**Computed mean nearest-neighbour distance and formation energy: crystals that contain nickel**

This table holds calculated mean nearest-neighbour distance and formation energy of 16 crystals that contain nickel. Method: PET-OMat-S, program: UPET.

```
crystal              mean nearest-neighbour distance (Å)  formation energy (eV/atom)
CoNi2Pt4IrSi8 (Cm)                                2.3689                       -0.61
NiRuSi4 (P4/mmm)                                  2.3832                       -0.35
TiAl4Ni (Amm2)                                    2.5963                       -0.38
Fe3Ni3Se4 (Cm)                                    2.4188                       -0.06
NiPd3 (C2/c)                                      2.6542                        0.02
Al5CoNiPt2Ru (Amm2)                               2.5443                       -0.79
Ta2Ni3Ru3 (Pmmm)                                  2.6416                       -0.30
NiPdRuSi6 (P3m1)                                  2.3960                       -0.30
MnNiRhGe (F-43m)                                  2.5779                       -0.29
In2Ni6BiSb (Pmm2)                                 2.5272                       -0.03
Ni2RuMo3Si3 (P3m1)                                2.3987                       -0.03
MnFe2Ni3 (C2/m)                                   2.4931                       -0.04
AlNiPt (I4mm)                                     2.4998                       -0.64
HfTiNi2Sn2 (Pmn2_1)                               2.5760                       -0.58
CoNiPt4 (P4/nmm)                                  2.6288                       -0.09
TiNiIr2Si4 (Pm)                                   2.3559                       -0.40
```

- The formation energy does not follow the mean nearest-neighbour distance in any clear way here.
- A similar mean nearest-neighbour distance need not mean a similar formation energy. MnFe2Ni3 has 2.4931 Å and -0.04 eV/atom, AlNiPt has 2.4998 Å and -0.64 eV/atom.
- Averaged over the 3 crystals that contain aluminium, the formation energy is -0.60 eV/atom. The remaining crystals average -0.24 eV/atom.